Calculated outward shift of the neighbours and maximum shift of a host atom of point defects in crystals that contain niobium

The following table holds the outward shift of the neighbours and maximum shift of a host atom of 11 point defects in crystals that contain niobium. The values come from calculations in MACE with MACE-MPA-0.

| crystal | crystal structure | defect | mean outward shift of neighbours (Å) | max. shift of a host atom (Å) |
|---|---|---|---|---|
| TaNbMo2 | I4/mmm | Mo-on-Ta antisite, −3% biaxial strain in the (001) plane, cell of 32 atoms | -0.025 | 0.025 |
| Ta2NbN3 | P-6 | Nb vacancy, cell of 35 atoms | -0.008 | 0.107 |
| MgNbPt2 | P4/mmm | Nb-on-Mg antisite, cell of 32 atoms | 0.004 | 0.047 |
| Nb2W3Mo2 | R3m | W-on-Mo antisite (next to 4 Nb and 4 W), cell of 28 atoms | 0.004 | 0.010 |
| TiNbRu2 | Heusler | Nb vacancy, cell of 31 atoms | 0.016 | 0.108 |
| Nb3CN2 | P-6m2 | N vacancy, cell of 23 atoms | 0.019 | 0.033 |
| TaNbAsP | Imm2 | As-on-P antisite, cell of 36 atoms | 0.042 | 0.048 |
| TaNb5C2N4 | Cm | Nb vacancy (site 5 of 5), cell of 23 atoms | 0.051 | 0.125 |
| Ta3NbSiC3 | Immm | C vacancy (next to 2 Nb and 4 Ta), cell of 31 atoms | 0.053 | 0.113 |
| TiNbO4 | I-4m2 | Ti vacancy, cell of 29 atoms | 0.172 | 0.222 |
| BaSrNb2O6 | P4/mmm | Nb vacancy, cell of 29 atoms | 0.184 | 0.372 |

The outward shift of the neighbours and the maximum shift of a host atom tend to rise together: where the outward shift of the neighbours is larger, the maximum shift of a host atom is mostly larger as well. The N vacancy in Nb3CN2 and the Nb vacancy in Ta2NbN3 depart from this tendency. The outward shift of the neighbours of the N vacancy in Nb3CN2 is larger (0.019 Å against -0.008 Å), but its maximum shift of a host atom is smaller (0.033 Å against 0.107 Å). In the table, the maximum shift of a host atom of the Nb vacancy in BaSrNb2O6 (0.372 Å) is the largest, and that of the W-on-Mo antisite in Nb2W3Mo2 (0.010 Å) the smallest.